Point defects in crystals that contain gallium compared by distance to the site's neighbours and change in volume per atom

The table collects PET-OMat-S results from UPET for the distance to the site's neighbours and change in volume per atom of 14 point defects in crystals that contain gallium.

\begin{tabular}{lrrrr}
\hline
crystal & crystal structure & defect & mean distance to neighbours (Å) & change in volume (\%) \\
\hline
TaGaP & P-62m & 16.7\% As & 2.7021 & 2.2 \\
Al2Ga2InSb5 & R3m & 20\% Ge & 2.5791 & -3.9 \\
GaIn2P3 & P3m1 & 16.7\% Si & 2.5572 & 1.6 \\
AlGaIn2As4 & Pmm2 & Zn-doped, cell of 32 atoms & 2.4994 & -0.2 \\
GaFe3 & Fm-3m & Zn-doped, cell of 32 atoms & 2.4868 & 0.1 \\
AlGa2SbAs2 & P3m1 & Si-doped, cell of 24 atoms & 2.4400 & -0.4 \\
GaCuTe2 & R3m & 25\% P & 2.4170 & -9.8 \\
GaIn2As2P & P3m1 & Si-doped, cell of 24 atoms & 2.3965 & -2.2 \\
AlGa3As3P & Cm & Si-doped, cell of 32 atoms & 2.3849 & -0.3 \\
Ga3InAs4 & R3m & Be-doped, cell of 32 atoms & 2.3422 & -2.1 \\
GaCuO2 & P6\_3/mmc & 6.25\% F & 2.1184 & 1.4 \\
Al2GaIn3N6 & P3m1 & Zn-doped, cell of 36 atoms & 2.0416 & -1.8 \\
Al2Ga2As3P & P-4m2 & N-doped, cell of 32 atoms & 2.0266 & -4.1 \\
VGaC2 & R3m & W-doped, cell of 28 atoms & 1.9860 & 1.1 \\
\hline
\end{tabular}

Of all crystals listed, TaGaP with 16.7% As shows the largest distance to the site's neighbours, at 2.7021 Å, while W-doped VGaC2 shows the smallest, at 1.9860 Å. The change in volume per atom and the distance to the site's neighbours show no clear relation in this table.